## Point defects in crystals that contain iridium: density of states near the Fermi level, change in volume per atom and distance to the site's neighbours

The table lists the density of states near the Fermi level, change in volume per atom and distance to the site's neighbours of 9 point defects in crystals that contain iridium. All values were calculated with r2SCAN in VASP.

```
crystal  crystal structure                      defect  DOS within 0.4 eV of the Fermi level (states/eV per atom)  change in volume (%)  mean distance to neighbours (Å)
IrO2              P4_2/mnm   P-doped, cell of 24 atoms                                                        0.4                 -3.63                            1.762
YIr2Si2             P4/nmm                      25% Zn                                                        0.5                  2.48                            2.510
V3Ir                 Pm-3n                      25% Ni                                                        0.9                 -1.65                            2.631
Ir                     fcc  Mo-doped, cell of 27 atoms                                                        0.8                  0.19                            2.697
Ir5Ru3                Amm2                    16.7% Cu                                                        0.9                 -0.63                            2.705
PtIrMo6               Pm-3  Cu-doped, cell of 32 atoms                                                        0.9                 -0.59                            2.734
Ir3Mo             P6_3/mmc                      25% Nb                                                        0.5                  0.68                            2.751
PtIr                  R-3m  Au-doped, cell of 32 atoms                                                        1.2                  0.40                            2.783
Zr2Ir               I4/mcm  Ag-doped, cell of 24 atoms                                                        1.1                 -0.03                            2.875
```

Sorting by distance to the site's neighbours roughly sorts the crystals by density of states near the Fermi level as well. Where the distance to the site's neighbours is larger, the density of states near the Fermi level is usually higher. The trend does not hold for Ir3Mo with 25% Nb and V3Ir with 25% Ni. Ir3Mo with 25% Nb has a larger distance to the site's neighbours than V3Ir with 25% Ni (2.751 Å and 2.631 Å). Its density of states near the Fermi level of 0.5 states/eV per atom is still lower than the 0.9 states/eV per atom of V3Ir with 25% Ni.